We begin with a table of 7 crystals that contain lithium and their elastic constant C13, elastic constant C11 and Grüneisen parameter. The values come from calculations with PBEsol, carried out in Quantum ESPRESSO 7.5.

\begin{tabular}{lrrr}
\hline
crystal & C13 (GPa) & C11 (GPa) & Grüneisen parameter at 300 K \\
\hline
LiRhO2 (R-3m) & 76 & 258.8 & 1.69 \\
LiGaO2 (R-3m) & 43 & 336.6 & 1.55 \\
LiNbS2 (P6\_3/mmc) & 40 & 204.5 & 1.35 \\
LiYSe2 (R-3m) & 23 & 100.0 & 1.58 \\
LiBeSb (P4/nmm) & 19 & 122.9 & 1.35 \\
LiYS2 (R-3m) & 25 & 120.1 & 1.61 \\
LiMg (WC type) & 7 & 41.5 & 1.10 \\
\hline
\end{tabular}

The elastic constant C11 of LiGaO2, 336.6 GPa, is the highest in the table, while that of LiMg, 41.5 GPa, is the lowest. If we compare the elastic constant C13 with the elastic constant C11, we see a general tendency for a higher elastic constant C13 to come with a higher elastic constant C11. LiRhO2 and LiGaO2 are one example that goes against this tendency. LiRhO2 has the higher elastic constant C13 (76 GPa against 43 GPa), but its elastic constant C11 is lower: 258.8 GPa against 336.6 GPa.